**Transverse speed of sound, density and effective electron mass for a set of crystals that contain magnesium**

In this example we computed the transverse speed of sound, density and effective electron mass of 8 crystals that contain magnesium. Every calculation used WC and was run in SIESTA 5.4.2. These results did not show whether each of the crystals can be made in practice, and some of them exist only on paper.

| crystal | transverse speed of sound (km/s) | density (g/cm³) | electron mass (mₑ) |
|---|---|---|---|
| MgCdSi2As4 (I-4) | 2.617 | 4.262 | 0.087 |
| MgZnS2 (P3m1) | 2.680 | 2.981 | 0.193 |
| CaMg2Sb2 (P-3m1) | 2.666 | 3.921 | 0.273 |
| MgZn2CdSe4 (P-42m) | 2.030 | 4.777 | 0.110 |
| Mg2TeSe (R3m) | 1.915 | 3.502 | 0.187 |
| MgZn2CdO4 (I-42m) | 2.401 | 5.327 | 0.170 |
| Mg2HgTe2Se (P3m1) | 1.555 | 5.061 | 0.090 |
| MgGeN2 (R-3m) | 5.329 | 5.322 | 0.380 |

Looking down the transverse speed of sound column, we found the largest value for MgGeN2 (5.329 km/s) and the smallest for Mg2HgTe2Se (1.555 km/s). When we sorted the crystals by transverse speed of sound, the effective electron mass mostly rose along with it: where the transverse speed of sound was higher, the effective electron mass was usually larger too. The trend breaks for MgCdSi2As4 and Mg2TeSe. Although the transverse speed of sound of MgCdSi2As4 is higher (2.617 km/s, compared with 1.915 km/s for Mg2TeSe), the effective electron mass of MgCdSi2As4 is smaller (0.087 mₑ, compared with 0.187 mₑ).